### Crystals that contain cadmium: density, band gap and volume per atom

Calculations with PBEsol, carried out in Quantum ESPRESSO, provide the density, band gap and volume per atom of the 13 crystals that contain cadmium listed in the table below. Measured band gaps are usually larger than those calculated with PBEsol.

```
crystal,structure,density (g/cm³),band gap (eV),volume per atom (Å³)
CdZnS2,Pm,4.592,1.24,21.9
CdSiP2,I-42d,4.033,1.23,20.8
BaSrCdP2,Cmc2_1,4.805,0.88,27.6
In2CdSe4,P-42m,5.548,0.86,28.1
RbCdBr3,cubic perovskite,4.463,0.67,32.6
Cd4Te3Se,P6_3mc,5.771,0.55,32.8
MgZn3Cd2O6,P1,5.694,0.47,13.2
Cd3HgTe2Se2,P3m1,6.288,0.00,31.4
SrCd3O4,Pm-3m,7.298,0.00,13.9
BeCdSnPbAs4,I-4,6.132,0.00,25.3
CdCuO2,P-4m2,7.380,0.00,11.7
CdHgS2,P4/mmm,7.808,0.00,20.1
CdCo2SiO6,P-3m1,5.976,0.00,9.8
```

A tendency can be observed for the band gap to be smaller in crystals whose density is higher, though not without exceptions. Compared with RbCdBr3, BaSrCdP2 has the higher density (4.805 g/cm³ against 4.463 g/cm³) and nevertheless the larger band gap (0.88 eV against 0.67 eV), contrary to the tendency. The mean band gap is 0.12 eV for the 4 crystals that contain oxygen and 0.60 eV for those that do not.